### Computed effective hole mass and minimum direct gap of crystals that contain bismuth

Below are effective hole mass and minimum direct gap of 10 crystals that contain bismuth, calculated with PBE using SIESTA. Only the mean atomic mass is not calculated. It is fixed by the formula.

```
crystal    structure  hole mass (mₑ)  mean atomic mass (u)  minimum direct gap (eV)
BiSbTe3       Pmc2_1             0.2                   143                    0.637
Li3Bi       P6_3/mmc             0.2                    57                    0.744
BiSbSe3       Pmc2_1             0.4                   114                    0.807
ScBiN2          C2/m             0.4                    70                    0.865
Mg4Bi2O9       P-3c1             2.8                    44                    1.157
SrPbBi4O8       Amm2             1.1                    90                    1.284
CdBi2S4        I-42d             0.7                    94                    1.365
LaSc2BiO6        R32             3.3                    53                    1.812
Li2ScBiS4       C2/m             0.7                    50                    1.904
Y2TaBiO7        Imma             2.4                    62                    2.225
```

A mean effective hole mass of 2.4 mₑ holds for the 4 crystals that contain oxygen, against 0.4 mₑ for the rest. Crystals with a larger effective hole mass mostly have a larger minimum direct gap as well. Mg4Bi2O9 and Li2ScBiS4 go against this: Mg4Bi2O9 has the larger effective hole mass of the two (2.8 mₑ against 0.7 mₑ), yet its minimum direct gap is smaller, 1.157 eV against 1.904 eV.